# Data brief: Fermi velocity and density of states near the Fermi level of crystals that contain titanium

For 10 crystals that contain titanium, the Fermi velocity and density of states near the Fermi level were calculated with LDA using SIESTA 5.4.2. The results are tabulated below. All structures were taken from prior relaxations with PBE. No calculation was needed for the mean atomic mass, which followed from the formula.

| crystal | structure | mean Fermi velocity (×10⁵ m/s) | mean atomic mass (u) | DOS within 0.2 eV of the Fermi level (states/eV per atom) |
|---|---|---|---|---|
| TiTaRu2 | P4/mmm | 2.951 | 107.74 | 0.84 |
| TiWN | P3m1 | 5.255 | 81.90 | 0.42 |
| TiVCu2 | Pmm2 | 3.350 | 56.48 | 0.78 |
| HfTiCN | P4/mmm | 6.419 | 63.09 | 0.31 |
| Ti2AlRh | P4/mmm | 2.810 | 56.41 | 1.11 |
| TiAlNiRu | P4mm | 3.800 | 58.65 | 0.39 |
| Ti2AlGa | P4/mmm | 3.477 | 48.11 | 0.82 |
| TiAl2Pt | Heusler | 2.445 | 74.23 | 0.89 |
| TiNbRu2 | P4/mmm | 3.373 | 85.73 | 0.81 |
| TiCuS2 | P-3m1 | 3.261 | 43.88 | 0.64 |

Of all entries, Ti2AlRh gave the highest density of states near the Fermi level (1.11 states/eV per atom) and HfTiCN the lowest (0.31 states/eV per atom). Where the Fermi velocity was higher, the density of states near the Fermi level was usually lower. An exception appeared between Ti2AlGa and TiCuS2. The Fermi velocity was 3.477 ×10⁵ m/s for Ti2AlGa and 3.261 ×10⁵ m/s for TiCuS2, but the density of states near the Fermi level was 0.82 states/eV per atom and 0.64 states/eV per atom, so the density of states near the Fermi level of Ti2AlGa was higher.